Listed are 8 films that contain selenium with their density of states near the Fermi level and work function, as calculated by LDA in PySCF. Relaxation of the structures had been carried out beforehand with PBEsol.

| crystal | crystal structure | film | DOS within 0.2 eV of the Fermi level (states/eV per atom) | work function (eV) |
|---|---|---|---|---|
| CdSe(110) | – | 8 Å, Se at the surface | 0.1 | 5.22 |
| PdSe2(001) | Pa-3 | 12.5 Å | 0.5 | 5.03 |
| Ta2SeC(010) | Imm2 | 6.4 Å | 0.3 | 4.99 |
| Cd2TeSe(110) | – | 8 Å, Te at the surface | 0.3 | 4.97 |
| Hf5Te2Se3(11-20) | – | 9 Å, Te at the surface | 0.6 | 3.98 |
| LaPbSe2(110) | – | 8 Å, Pb at the surface | 0.5 | 3.93 |
| HfSe(11-20) | – | 9 Å, Se at the surface | 0.6 | 3.87 |
| LaSe(110) | – | 8 Å, La at the surface | 0.6 | 2.79 |

The largest work function in the table is found for CdSe(110) (5.22 eV), the smallest for LaSe(110) (2.79 eV). A larger work function mostly goes with a lower density of states near the Fermi level. An exception is seen for PdSe2(001) and Cd2TeSe(110): PdSe2(001) has the larger work function of the two (5.03 eV against 4.97 eV), yet its density of states near the Fermi level is higher (0.5 states/eV per atom against 0.3 states/eV per atom).